The table below lists maximum zone-centre phonon frequency without LO shift, Poisson's ratio, longitudinal speed of sound and elastic constant C12 for 9 crystals that contain sulfur, calculated with MACE-MPA-0 in MACE.

```
crystal    structure  max. phonon at Γ, no LO shift (cm⁻¹)  Poisson's ratio  longitudinal speed of sound (km/s)  C12 (GPa)
Hg5Se2S3         R3m                                247.53            0.358                                2.91      37.57
Zn6Te5S         P31m                                262.36            0.304                                3.80      37.03
CoNiS2         P-3m1                                266.56            0.433                                4.86      95.35
Zn5Te4S          R3m                                273.38            0.307                                3.78      33.68
Hf3As2S3       P-62m                                335.20            0.334                                4.04      82.34
Mg4TeS3         P3m1                                363.44            0.353                                5.11      36.50
AlPS4            I-4                                487.23            0.231                                4.55       1.55
Zn2BeHgS4       P3m1                                574.38            0.317                                4.70      51.27
Li2CS3      P6_3/mcm                                839.71            0.272                                5.72      39.39
```

As a rule, maximum zone-centre phonon frequency without LO shift and longitudinal speed of sound go up together here: a higher maximum zone-centre phonon frequency without LO shift mostly comes with a higher longitudinal speed of sound. The tendency breaks for Hf3As2S3 and CoNiS2. Although the maximum zone-centre phonon frequency without LO shift of Hf3As2S3 (335.20 cm⁻¹) is higher than that of CoNiS2 (266.56 cm⁻¹), the longitudinal speed of sound of Hf3As2S3 (4.04 km/s) is lower than that of CoNiS2 (4.86 km/s). Maximum zone-centre phonon frequency without LO shift ranges from 247.53 cm⁻¹ for Hg5Se2S3 to 839.71 cm⁻¹ for Li2CS3.